**Crystals that contain silicon: product of resistivity and mean free path and mean nearest-neighbour distance**

Here are 13 crystals that contain silicon. We calculated their product of resistivity and mean free path and mean nearest-neighbour distance with r2SCAN, using the unnamed code.

```
crystal    structure  resistivity × mean free path (×10⁻¹⁶ Ω m²)  mean nearest-neighbour distance (Å)
BaMgSi3        I-4m2                                       20.94                                 2.81
BaSi2           R-3m                                       49.89                                 2.79
LaAlSi         P-6m2                                       43.62                                 2.74
TiTaSi          P3m1                                       13.31                                 2.69
TaWSi4          Cmmm                                       17.91                                 2.65
NbWSi4        P4/mmm                                       22.52                                 2.63
TiMoSi4       P4/mmm                                       14.88                                 2.62
TaSiAs        P4/nmm                                       32.17                                 2.61
Ta3NbSi2        Fmm2                                       19.18                                 2.60
TaMoSi          Fmmm                                       11.27                                 2.56
ZrPtRuSi2      I-4m2                                       13.40                                 2.48
HfNi2Si2      I4/mmm                                        9.72                                 2.37
VMoSiC          P3m1                                       11.73                                 2.24
```

Now compare the mean nearest-neighbour distance with the product of resistivity and mean free path. A larger mean nearest-neighbour distance mostly comes with a larger product of resistivity and mean free path. The trend isn't perfect. Compare TiTaSi with TaSiAs. Mean nearest-neighbour distance: 2.69 Å and 2.61 Å. Product of resistivity and mean free path: 13.31 ×10⁻¹⁶ Ω m² and 32.17 ×10⁻¹⁶ Ω m². So TiTaSi has the larger mean nearest-neighbour distance, but its product of resistivity and mean free path is smaller. Here's another one. BaMgSi3 has the larger mean nearest-neighbour distance, 2.81 Å against 2.74 Å for LaAlSi. But its product of resistivity and mean free path is smaller: 20.94 ×10⁻¹⁶ Ω m² against 43.62 ×10⁻¹⁶ Ω m².